## Crystals that contain boron: density, volume per atom and density of states at the Fermi level

For 6 crystals that contain boron, we calculated the density, volume per atom and density of states at the Fermi level with PBE in the unnamed plane-wave code, and the results are collected in the table below. Only the mean atomic mass is derived from the formula, not from the calculations.

\begin{tabular}{lrrrrr}
\hline
crystal & structure & density (g/cm³) & volume per atom (Å³) & mean atomic mass (u) & DOS at the Fermi level (states/eV per atom) \\
\hline
B2SbN & P3m1 & 5.4 & 12.2 & 39 & 0.236 \\
LaB6 & Pm-3m & 4.7 & 10.2 & 29 & 0.133 \\
NdB6 & Pm-3m & 4.9 & 10.1 & 30 & 0.879 \\
GdB6 & Pm-3m & 5.3 & 9.9 & 32 & 0.235 \\
MnB & Cmcm & 6.6 & 8.3 & 33 & 0.477 \\
FeB & Cmcm & 6.9 & 8.0 & 33 & 0.772 \\
\hline
\end{tabular}

Of all entries, B2SbN has the largest volume per atom (12.2 Å³) and FeB the smallest (8.0 Å³). Across the table, volume per atom and density broadly move in opposite directions.

For B2SbN and NdB6, the trend does not hold: the volume per atom is 12.2 Å³ for B2SbN and 10.1 Å³ for NdB6, whereas the density is 5.4 g/cm³ and 4.9 g/cm³, respectively, so the density of B2SbN is higher. The higher density of B2SbN compared with NdB6, despite its larger volume per atom, follows from its mean atomic mass of 39 u against 30 u. As density equals mean atomic mass over volume per atom, the heavier atoms account for the difference.

Compared with measurement, PBE usually yields slightly larger volumes and hence slightly lower densities.